Computed outward shift of the neighbours and maximum atomic spin moment for point defects in crystals that contain antimony

The table lists the outward shift of the neighbours and maximum atomic spin moment of 15 point defects in crystals that contain antimony, calculated with PBEsol in the unnamed plane-wave code.

```
crystal      crystal structure                                               defect  mean outward shift of neighbours (Å)  max. spin moment of an atom (μB)
PbSb2S3O3                   Cm                         Sb vacancy, cell of 26 atoms                                 0.467                              0.22
FeSb2                   I4/mcm                  Sb-on-Fe antisite, cell of 24 atoms                                 0.180                              1.79
K2NbSbO6                  Pmm2                         Sb vacancy, cell of 39 atoms                                 0.102                              0.51
NiSb2O4               P4_2/mbc                         Sb vacancy, cell of 27 atoms                                 0.100                              0.99
GdSb                 rock salt                         Sb vacancy, cell of 31 atoms                                 0.076                              6.96
Mn2NiAuSb2                 R3m                  Sb-on-Au antisite, cell of 24 atoms                                 0.075                              3.76
NaFe4Sb12                 Im-3                         Fe vacancy, cell of 33 atoms                                 0.025                              0.73
Ti2InPt2Sb               I-42d                  Ti-on-Pt antisite, cell of 24 atoms                                 0.022                              1.16
In2Ni9Sb                P4/mmm           Ni vacancy (site 4 of 4), cell of 47 atoms                                -0.013                              0.14
HfTiCo2Sb2                 R3m                  Co-on-Hf antisite, cell of 24 atoms                                -0.029                              2.22
MnCoSb6                   C2/m                  Co-on-Mn antisite, cell of 32 atoms                                -0.046                              2.16
Co3Ag3Sb2                 P4mm          Sb vacancy (13-fold site), cell of 31 atoms                                -0.063                              1.64
ZnFe2HgSb4               P-3m1    Zn-on-Sb antisite (site 3 of 4), cell of 48 atoms                                -0.079                              1.30
FeSbO4                    Cmmm  O vacancy (next to 2 Fe and 1 Sb), cell of 23 atoms                                -0.140                              3.67
Ga3In3SbAs5               P3m1           Ga vacancy (site 1 of 3), cell of 35 atoms                                -0.176                              0.12
```

The largest maximum atomic spin moment in the table belongs to the Sb vacancy in GdSb (6.96 μB). The smallest belongs to the Ga vacancy in Ga3In3SbAs5 (0.12 μB). Within this set, the outward shift of the neighbours shows no consistent dependence on the maximum atomic spin moment. For the 3 crystals that contain indium, the maximum atomic spin moment averages 0.47 μB. The remaining crystals average 2.16 μB.